# Table of Young's modulus, elastic constant C11 and minimum optical phonon frequency for crystals of space group P3m1

Here is what I got for 15 crystals of space group P3m1. The table lists their Young's modulus, elastic constant C11 and minimum optical phonon frequency, all calculated with PET-OMat-S in UPET 0.3.1.

| crystal | Young's modulus (GPa) | C11 (GPa) | min. optical phonon at Γ (cm⁻¹) |
|---|---|---|---|
| MnCdTe2 | 32 | 54.4 | 31.62 |
| Zn5FeTe6 | 48 | 67.4 | 22.03 |
| CdCuS2 | 40 | 78.3 | 51.76 |
| Mg5HgS6 | 49 | 79.8 | 28.92 |
| Be2CdHgS4 | 69 | 84.8 | 27.45 |
| Si5Pb | 91 | 118.3 | 47.76 |
| Fe6Si3SnPb2 | 138 | 187.1 | 54.34 |
| CaBe2CS | 167 | 195.9 | 180.37 |
| MnNiPt | 144 | 224.4 | 75.44 |
| WGeC2 | 182 | 284.9 | 93.88 |
| Co2NiCu | 205 | 298.4 | 88.13 |
| TiGe3C4 | 241 | 327.7 | 97.74 |
| TiNb3Co8 | 236 | 346.9 | 51.61 |
| TiTa2Co8Mo | 248 | 359.2 | 38.01 |
| WMoC | 358 | 465.2 | 158.45 |

The Young's modulus and the elastic constant C11 follow each other fairly well: a higher Young's modulus mostly means a higher elastic constant C11, with some exceptions. One case that doesn't fit is Zn5FeTe6 compared with CdCuS2. The Young's modulus of Zn5FeTe6 is 48 GPa and that of CdCuS2 is 40 GPa, but the elastic constant C11 of Zn5FeTe6 (67.4 GPa) is lower than the 78.3 GPa of CdCuS2.